**Calculated density of states near the Fermi level, mean nearest-neighbour distance, maximum zone-centre phonon frequency without LO shift and formation energy of crystals of space group Imm2**

The following values of density of states near the Fermi level, mean nearest-neighbour distance, maximum zone-centre phonon frequency without LO shift and formation energy were computed for 13 crystals of space group Imm2. All calculations were performed with PBEsol in the unnamed code.

```
crystal,DOS within 0.2 eV of the Fermi level (states/eV per atom),mean nearest-neighbour distance (Å),"max. phonon at Γ, no LO shift (cm⁻¹)",formation energy (eV/atom)
GaIn4Bi2P3,0.1,2.618,298,-0.05
Cu2SnTe3,0.2,2.585,184,-0.09
ZrAu7Pt,0.6,2.799,182,-0.22
HfAu7Pt,0.5,2.795,146,-0.22
WMo3C4,0.2,2.181,739,-0.23
Cs2NF,1.3,2.846,244,-0.37
HfTaMoC3,0.4,2.210,666,-0.55
TiTaWC3,0.3,2.161,673,-0.57
TiTaNbC3,0.3,2.182,667,-0.79
HfTaNbC3,0.3,2.234,649,-0.80
Cu2GeO3,0.1,1.831,666,-0.87
Ti2VMoN2,0.7,1.986,682,-1.07
ZrTiVN3,0.6,2.092,594,-1.60
```

The mean nearest-neighbour distance ranges from 1.831 Å for Cu2GeO3 to 2.846 Å for Cs2NF. Crystals with a higher maximum zone-centre phonon frequency without LO shift are generally found to have a smaller mean nearest-neighbour distance, although the trend is not followed in every case. Exceptions do occur. For WMo3C4, a maximum zone-centre phonon frequency without LO shift of 739 cm⁻¹ is found together with a mean nearest-neighbour distance of 2.181 Å, and for Cu2GeO3, a maximum zone-centre phonon frequency without LO shift of 666 cm⁻¹ together with a mean nearest-neighbour distance of 1.831 Å. Thus WMo3C4 has the higher maximum zone-centre phonon frequency without LO shift, but its mean nearest-neighbour distance is larger.